# Crystals with the cubic Laves structure: density and lattice parameter a

This table reports calculated density and lattice parameter a for 15 crystals with the cubic Laves structure. The calculations were made with PBE in SIESTA. The mean atomic mass in the table is not a result of the calculations but follows from the chemical formula.

| crystal | density (g/cm³) | a (Å) | mean atomic mass (u) |
|---|---|---|---|
| LaMg2 | 3.69 | 8.7696 | 63 |
| SrIr2 | 13.45 | 7.7550 | 157 |
| CaPd2 | 7.29 | 7.7237 | 84 |
| CaPt2 | 12.43 | 7.7181 | 143 |
| LaRh2 | 9.98 | 7.7140 | 115 |
| HfW2 | 16.39 | 7.6212 | 182 |
| HfMo2 | 11.29 | 7.5827 | 123 |
| ZrV2 | 6.41 | 7.3681 | 64 |
| HfZn2 | 10.51 | 7.3110 | 103 |
| MgZn2 | 5.28 | 7.3060 | 52 |
| NbRu2 | 10.37 | 7.2302 | 98 |
| CaNi2 | 5.60 | 7.2016 | 52 |
| NbZn2 | 8.30 | 7.0993 | 75 |
| MgCu2 | 5.78 | 7.0340 | 50 |
| Cu2Au | 12.91 | 6.9341 | 108 |

The table shows a general trend of higher densities in crystals with higher mean atomic masses. LaMg2 does not fit this tendency: its mean atomic mass is higher than that of MgCu2 (63 u against 50 u), yet its density is lower (3.69 g/cm³ against 5.78 g/cm³). LaMg2 is the less dense of the two even though its atoms are heavier. The reason is that they take up more room, with a volume per atom of 28.101 Å³ against 14.501 Å³ for MgCu2. Averaged over the 3 crystals that contain magnesium, the density is 4.92 g/cm³. For the rest of the table, the mean is 10.41 g/cm³. Of the crystals in the table, HfW2 has the highest density (16.39 g/cm³) and LaMg2 the lowest (3.69 g/cm³). The density increases steadily along CaNi2 5.60 g/cm³, CaPd2 7.29 g/cm³, CaPt2 12.43 g/cm³, where only one element changes, descending one group.